I calculated the density and volume per atom of 17 crystals of space group R-3m with PET-OMat-S, running UPET, and set out the values in the table below. I have included the mean atomic mass for reference. It is taken from the formula, not computed.

\begin{tabular}{lrrr}
\hline
crystal & mean atomic mass (u) & density (g/cm³) & volume per atom (Å³) \\
\hline
BaPb3 & 190 & 9.04 & 34.84 \\
LuTlSe2 & 134 & 7.84 & 28.46 \\
Y4InAgHg2 & 122 & 7.91 & 25.70 \\
Cd2SbBr & 107 & 6.05 & 29.27 \\
Gd2PSe & 106 & 7.24 & 24.33 \\
Ni3Pt & 93 & 12.53 & 12.30 \\
Ge2Pb3S5 & 93 & 6.38 & 24.13 \\
Ni4Rh & 68 & 9.65 & 11.63 \\
Sr2PCl & 60 & 3.28 & 30.59 \\
TiPtSi4 & 59 & 6.07 & 16.20 \\
Mn2SeS & 55 & 5.23 & 17.55 \\
ZnFe6Si & 54 & 7.90 & 11.25 \\
SnP3 & 53 & 4.10 & 21.45 \\
Rb4CrPtF12 & 45 & 4.02 & 18.73 \\
CdSiN2 & 42 & 4.36 & 16.05 \\
BaTiF6 & 37 & 4.13 & 15.05 \\
MgFeO2 & 28 & 4.60 & 10.12 \\
\hline
\end{tabular}

No crystal in the table exceeds Ni3Pt in density (12.53 g/cm³), and none falls below Sr2PCl (3.28 g/cm³). Looking down the table, I see that the crystals with a higher mean atomic mass mostly show a higher density too.

A counterexample: Cd2SbBr (mean atomic mass 107 u, density 6.05 g/cm³) and ZnFe6Si (mean atomic mass 54 u, density 7.90 g/cm³). The mean atomic mass of Cd2SbBr is higher, yet its density is lower. Although its atoms are heavier, Cd2SbBr is the less dense of the two because they take up more room, with a volume per atom of 29.27 Å³ against 11.25 Å³ for ZnFe6Si. With a mean atomic mass of 54 u, ZnFe6Si is very close to SnP3 at 53 u. The density, on the other hand, is 7.90 g/cm³ for ZnFe6Si and 4.10 g/cm³ for SnP3.